### Calculated maximum zone-centre phonon frequency without LO shift, formation energy, minimum optical phonon frequency and lattice parameter a for crystals of space group Pnma that contain germanium

Calculations with MACE-MPA-0 in MACE gave the maximum zone-centre phonon frequency without LO shift, formation energy, minimum optical phonon frequency and lattice parameter a of the 6 crystals of space group Pnma that contain germanium listed here.

```
crystal  max. phonon at Γ, no LO shift (cm⁻¹)  formation energy (eV/atom)  min. optical phonon at Γ (cm⁻¹)   a (Å)
ZrGeO3                                 606.41                     -2.4180                             54.3  6.0541
MoSiGe                                 332.82                     -0.2202                            109.2  6.2791
NbGe2                                  279.03                     -0.2856                             93.2  6.5253
NiGe                                   251.29                     -0.3058                             96.0  5.3369
Ca3GeS                                 247.56                     -1.1329                             52.0  7.8022
SrInGe                                 136.23                     -0.4548                             17.8  7.6464
```

- Of the crystals listed, MoSiGe had the highest minimum optical phonon frequency, 109.2 cm⁻¹, and SrInGe had the lowest minimum optical phonon frequency, 17.8 cm⁻¹.
- Crystals with a higher formation energy tended to have a higher minimum optical phonon frequency as well.
- Not every crystal followed this tendency. SrInGe, with a formation energy of -0.4548 eV/atom, had a higher formation energy than ZrGeO3 (-2.4180 eV/atom), yet its minimum optical phonon frequency of 17.8 cm⁻¹ was lower than the 54.3 cm⁻¹ of ZrGeO3.